Calculated volume per atom, formation energy and density of crystals that contain tellurium

For 9 crystals that contain tellurium, the volume per atom, formation energy and density were calculated with PET-OMAD-S, using UPET, and the results are collected in the following table.

```
crystal       structure  volume per atom (Å³)  formation energy (eV/atom)  density (g/cm³)
Hg4Te3Se          P-4m2                 33.14                     -0.1451             7.92
Hg4SnTe4Se          R3m                 26.74                     -0.1252             9.38
Hg4Te2SeS          P3m1                 30.75                     -0.1371             7.89
Mg5CdTe3S3         P3m1                 27.72                     -0.9911             3.56
GeSnTeSe           Amm2                 26.34                     -0.2479             6.27
Zn4TeSe2S          Amm2                 22.92                     -0.6055             5.24
ZnCdTe2             R3m                 31.07                     -0.3740             5.78
Cd4TeSe2S          C2/m                 22.90                     -0.4183             6.96
Mg2Sn2TeSe2S       Pmmm                 24.07                     -0.7288             5.21
```

Of the crystals listed, Hg4SnTe4Se has the highest formation energy, at -0.1252 eV/atom, and Mg5CdTe3S3 the lowest formation energy, at -0.9911 eV/atom. A higher density is, for the most part, accompanied by a higher formation energy. One departure concerns Hg4Te3Se and Hg4Te2SeS. With a density of 7.92 g/cm³, Hg4Te3Se exceeds Hg4Te2SeS (7.89 g/cm³), while its formation energy, at -0.1451 eV/atom, is lower than that of Hg4Te2SeS, at -0.1371 eV/atom. A mean formation energy of -0.1358 eV/atom is found for the 3 crystals that contain mercury, as against -0.5609 eV/atom for the rest of the table.

Calculations of this kind do not establish whether all of these crystals can be made, and some of them exist only on paper.